### Calculated maximum gap near the Fermi level and maximum atomic spin moment of point defects in crystals that contain lead

Here we compare 14 point defects in crystals that contain lead. For each one the table gives the maximum gap near the Fermi level and maximum atomic spin moment. The values come from r2SCAN calculations in the unnamed plane-wave code.

| crystal | crystal structure | defect | max. gap near the Fermi level (eV) | max. spin moment of an atom (μB) |
|---|---|---|---|---|
| ZrTiPb2O6 | P4mm | middle pair of Cl dopants, cell of 30 atoms | 2.500 | 0.641 |
| Ti3PbO7 | P2_1/m | In-doped, cell of 44 atoms | 2.333 | 0.145 |
| PbTiO3 | P2_1/m | Bi-doped, cell of 30 atoms | 2.316 | 0.159 |
| HfPbO3 | R3c | Al-doped, cell of 30 atoms | 2.066 | 0.173 |
| Ti3Pb2O8 | C2/m | Sb-doped, cell of 26 atoms | 1.885 | 0.317 |
| CaMo2PbO8 | I-4 | 3.12% Cl | 1.761 | 0.400 |
| SnPb3O6 | R-3 | 16.7% In | 1.188 | 0.122 |
| CrPb2O5 | C2/m | Cr-on-Pb antisite (5-fold site), cell of 32 atoms | 0.835 | 2.365 |
| PbSb2S3O3 | Cm | Ge-doped, cell of 27 atoms | 0.834 | 0.361 |
| CuPb2TeO6 | I4/m | N-doped, cell of 50 atoms | 0.787 | 0.692 |
| PbTe | rock salt | V-doped, cell of 32 atoms | 0.754 | 2.837 |
| PbS | rock salt | Ni-doped, cell of 32 atoms | 0.432 | 1.395 |
| PbSe | rock salt | V-doped, cell of 32 atoms | 0.306 | 2.732 |
| TaFePb2O6 | Fm-3m | Fe-on-Ta antisite, cell of 40 atoms | 0.287 | 3.984 |

At the top of the maximum gap near the Fermi level scale stands ZrTiPb2O6 (middle pair of Cl dopants), with 2.500 eV. At the bottom stands the Fe-on-Ta antisite in TaFePb2O6, with 0.287 eV. The table shows a trend. The maximum atomic spin moment is usually smaller in crystals whose maximum gap near the Fermi level is larger. An exception is ZrTiPb2O6 (middle pair of Cl dopants) against SnPb3O6 with 16.7% In. Its maximum gap near the Fermi level is larger (2.500 eV against 1.188 eV), yet its maximum atomic spin moment is larger (0.641 μB against 0.122 μB). The 4 crystals that contain titanium have a mean maximum gap near the Fermi level of 2.259 eV. The others have a mean of 0.925 eV. The maximum gap near the Fermi level of the Cr-on-Pb antisite in CrPb2O5 is 0.835 eV. The maximum gap near the Fermi level of Ge-doped PbSb2S3O3 is 0.834 eV, nearly the same. Yet the maximum atomic spin moment is 2.365 μB for the Cr-on-Pb antisite in CrPb2O5 and 0.361 μB for Ge-doped PbSb2S3O3.